## Tabulated formation energy and net spin moment per atom for crystals that contain neodymium

Each of the 16 crystals that contain neodymium in the table has been treated with PBEsol in the unnamed code, and the formation energy and net spin moment per atom given there are the results of these calculations. Calculations of this kind do not show whether all of these crystals can be made. Some of them exist only on paper.

```
crystal             formation energy (eV/atom)  net moment per atom (μB)
CaNdMg4 (F-43m)                        -0.0840                       0.7
NdSmZn2 (Heusler)                      -0.2699                       2.4
Nd2AlFeO6 (Fm-3m)                      -2.7883                       0.7
NdSmMg2 (Heusler)                      -0.0484                       2.6
Nd2CoO4 (Fmmm)                         -2.5787                       0.0
Nd2TeS2 (P-3m1)                        -1.8805                       1.2
LaNd3S4 (Pm-3m)                        -2.2559                       1.4
Li2NdSm (Heusler)                       0.1774                       2.9
NdCdPd (P-62m)                         -0.6229                       1.2
Nd2MnO4 (Fmmm)                         -2.7589                       0.0
NdSm (NiAs type)                        0.0442                       5.3
Nd2PtO4 (Fmmm)                         -2.1048                       0.0
NdBC (I4mm)                             0.2074                       1.0
Nd2GaAu2Bi (P-6m2)                     -0.6680                       1.2
NdAl2BO6 (R32)                         -2.6398                       0.3
PaBa2NdO6 (Fm-3m)                      -3.2835                       0.3
```

A larger net spin moment per atom generally goes along with a higher formation energy in this table. A comparison of LaNd3S4 with CaNdMg4 runs the other way. With 1.4 μB against 0.7 μB, the net spin moment per atom of LaNd3S4 is larger, while its formation energy, -2.2559 eV/atom against -0.0840 eV/atom, is lower. A further exception is provided by NdSmZn2 and NdBC. Although NdSmZn2 has the larger net spin moment per atom (2.4 μB against 1.0 μB), its formation energy is lower than that of NdBC (-0.2699 eV/atom against 0.2074 eV/atom). The formation energy ranges from -3.2835 eV/atom for PaBa2NdO6 to 0.2074 eV/atom for NdBC.